Calculated values of product of resistivity and mean free path and density of states near the Fermi level are given below for 11 crystals of two elements. All were obtained with PBEsol using the unnamed plane-wave code.

```
crystal  structure  resistivity × mean free path (×10⁻¹⁶ Ω m²)  DOS within 0.2 eV of the Fermi level (states/eV per atom)
Al3Pt2       P-3m1                                      17.110                                                        0.2
YSi           Cmcm                                      17.072                                                        0.5
TaC          P-62m                                      14.472                                                        0.6
In2Rh       P4/mmm                                      10.861                                                        0.5
InAg2         Cmcm                                      10.100                                                        0.3
Cu5Sn           C2                                       9.818                                                        0.3
Cu3Pt         Pmmm                                       9.435                                                        0.4
CoGe     CsCl type                                       9.101                                                        0.8
NbRh     NiAs type                                       8.471                                                        0.8
TiGa     CsCl type                                       7.546                                                        1.4
Ti2Ta3      I4/mmm                                       4.788                                                        1.9
```

The product of resistivity and mean free path is mostly smaller where the density of states near the Fermi level is higher. An exception is formed by YSi and InAg2: the density of states near the Fermi level of YSi (0.5 states/eV per atom) is higher than that of InAg2 (0.3 states/eV per atom), yet its product of resistivity and mean free path (17.072 ×10⁻¹⁶ Ω m²) is larger than that of InAg2 (10.100 ×10⁻¹⁶ Ω m²). Also inconsistent with the tendency are the values for TaC and Cu5Sn. The product of resistivity and mean free path of TaC is larger (14.472 ×10⁻¹⁶ Ω m² against 9.818 ×10⁻¹⁶ Ω m²), even though TaC has the higher density of states near the Fermi level (0.6 states/eV per atom against 0.3 states/eV per atom).